VASP was used with r2SCAN to calculate change in volume per atom, maximum gap near the Fermi level and distance to the site's neighbours. The calculations cover 13 point defects in crystals that contain tin. The table below gives the results.

```
crystal       crystal structure                      defect  change in volume (%)  max. gap near the Fermi level (eV)  mean distance to neighbours (Å)
Sr2HfSnO6                  I4/m  In-doped, cell of 40 atoms                 0.988                               4.703                            2.125
MgSnB2O6                    R-3                    12.5% Si                 2.628                               3.963                            1.614
BaHf2SnO6                  Pmm2                     8.33% F                 1.488                               3.316                            2.219
Mg4ZrSnO8                  P2/m                    12.5% Bi                 6.602                               3.159                            2.388
Mg2Sn3O8                 P6_3mc  Li-doped, cell of 26 atoms                 0.424                               2.711                            2.189
TiCd2SnO6                    R3  In-doped, cell of 40 atoms                 0.088                               2.623                            2.229
Mg4Si2GeSnN8                 P1   B-doped, cell of 32 atoms                -1.746                               2.608                            1.619
Ba2TiSnO6                  Amm2                     8.33% F                 2.254                               1.982                            2.189
NaSnN                    P6_3mc                    12.5% Sb                 0.168                               1.285                            2.154
SnSbPS6                      R3  Pb-doped, cell of 36 atoms                 0.465                               0.551                            2.884
Ca3SnO                    Pm-3m                      25% Bi                 0.212                               0.302                            3.452
SiSn                        R3m                    6.67% Sb                 0.492                               0.279                            2.643
ZnSnAs2                   I-42d                     6.25% S                 0.296                               0.223                            2.548
```

The distance to the site's neighbours and the maximum gap near the Fermi level mostly move in opposite directions. Where the distance to the site's neighbours is larger, the maximum gap near the Fermi level is usually smaller. Mg4ZrSnO8 with 12.5% Bi and NaSnN with 12.5% Sb are an example of an exception. Although the distance to the site's neighbours of Mg4ZrSnO8 with 12.5% Bi is larger, at 2.388 Å against 2.154 Å, its maximum gap near the Fermi level is larger, at 3.159 eV against 1.285 eV. The largest distance to the site's neighbours in the table is that of Ca3SnO with 25% Bi, 3.452 Å. The smallest is that of MgSnB2O6 with 12.5% Si, 1.614 Å. Consider the 4 crystals that contain magnesium. Their distance to the site's neighbours averages 1.953 Å. The remaining crystals average 2.494 Å. In-doped Sr2HfSnO6 and NaSnN with 12.5% Sb have nearly the same distance to the site's neighbours, 2.125 Å and 2.154 Å. Their maximum gap near the Fermi level differs clearly, with 4.703 eV for In-doped Sr2HfSnO6 and 1.285 eV for NaSnN with 12.5% Sb.